Table of maximum atomic spin moment and density for crystals of three elements

For 9 crystals of three elements, the maximum atomic spin moment and density were calculated with PBE, using GPAW, and are given in the following table.

| crystal | max. spin moment of an atom (μB) | density (g/cm³) |
|---|---|---|
| Mn2ZnO4 (Imma) | 4.07 | 5.208 |
| MnGa2S4 (I-4) | 4.12 | 3.401 |
| MnRh2Ge (Heusler) | 3.60 | 9.807 |
| FeCoPd2 (Pmm2) | 2.95 | 9.960 |
| Co2NiPt (I4/mmm) | 1.83 | 12.572 |
| AlCo4Si (P-6m2) | 0.78 | 7.199 |
| ZrNiF6 (Fm-3m) | 1.75 | 3.346 |
| Ti2Co3Ag (R-3m) | 1.19 | 7.543 |
| Mn4AsP3 (P-6m2) | 2.28 | 5.873 |

A relation between the maximum atomic spin moment and the density is not apparent from these data.